**Band gap, density and lattice parameter a of crystals of space group I-42d: Calculated Values**

The table lists the band gap, density and lattice parameter a of 8 crystals of space group I-42d, calculated with optB88-vdW in VASP. Of the quantities shown, the mean atomic mass is the one set by the formula alone.

```json
[
  {"crystal": "GaCuSe2", "band gap (eV)": 0.000, "density (g/cm³)": 5.34, "mean atomic mass (u)": 73, "a (Å)": 5.67},
  {"crystal": "InCuTe2", "band gap (eV)": 0.000, "density (g/cm³)": 5.78, "mean atomic mass (u)": 108, "a (Å)": 6.28},
  {"crystal": "AlCuTe2", "band gap (eV)": 1.019, "density (g/cm³)": 5.12, "mean atomic mass (u)": 86, "a (Å)": 6.09},
  {"crystal": "MgSiAs2", "band gap (eV)": 1.317, "density (g/cm³)": 3.50, "mean atomic mass (u)": 51, "a (Å)": 5.95},
  {"crystal": "MgCdTe2", "band gap (eV)": 1.417, "density (g/cm³)": 4.67, "mean atomic mass (u)": 98, "a (Å)": 6.53},
  {"crystal": "MgSiP2", "band gap (eV)": 1.451, "density (g/cm³)": 2.25, "mean atomic mass (u)": 29, "a (Å)": 5.73},
  {"crystal": "LiPN2", "band gap (eV)": 3.898, "density (g/cm³)": 2.91, "mean atomic mass (u)": 16, "a (Å)": 4.55},
  {"crystal": "SiO2", "band gap (eV)": 5.834, "density (g/cm³)": 2.28, "mean atomic mass (u)": 20, "a (Å)": 4.88}
]
```

At 5.78 g/cm³, the density of InCuTe2 is the highest in the set, and at 2.25 g/cm³, that of MgSiP2 is the lowest. In most pairs, the crystal with the larger band gap has the lower density. The tendency fails for MgCdTe2 and MgSiAs2. Although MgCdTe2 has the larger band gap, 1.417 eV against 1.317 eV, its density of 4.67 g/cm³ is higher than the 3.50 g/cm³ of MgSiAs2. Of the crystals listed, 3 contain copper. Their mean density is 5.41 g/cm³, while that of the others is 3.12 g/cm³.